The following table gives the calculated mean nearest-neighbour distance and net spin moment per atom of 15 crystals of three elements. The calculations were carried out with PBEsol in the unnamed code.

```
crystal	structure	mean nearest-neighbour distance (Å)	net moment per atom (μB)
V2Zn3Al3	C222	2.5863	0.040
TiCuF6	P-1	1.8735	0.125
MnNiSb6	C2/m	2.5319	0.128
Fe2MoB4	Immm	1.9296	0.194
CrPdPt3	Cm	2.6929	0.284
Co3InN	Pm-3m	2.0527	0.516
Cr2Pd3Pt3	Fmmm	2.7184	0.637
MnSO4	Cmcm	1.5836	0.833
TiCr2S4	C2/m	2.3578	0.840
Co2AgAu	P-6m2	2.6959	0.912
MnCo2Ni3	C2/m	2.4259	1.395
Fe2Co3Ni3	Fmmm	2.4587	1.483
SmClO	P4/nmm	2.5400	1.667
Fe2CoRu	P4/mmm	2.4555	1.844
Fe5Co4Pt	P4/mmm	2.4417	2.104
```

Of all entries, the net spin moment per atom of Fe5Co4Pt is the largest, with 2.104 μB. The net spin moment per atom of V2Zn3Al3 is the smallest, with 0.040 μB. Within this set of crystals, the mean nearest-neighbour distance shows no evident dependence on the net spin moment per atom.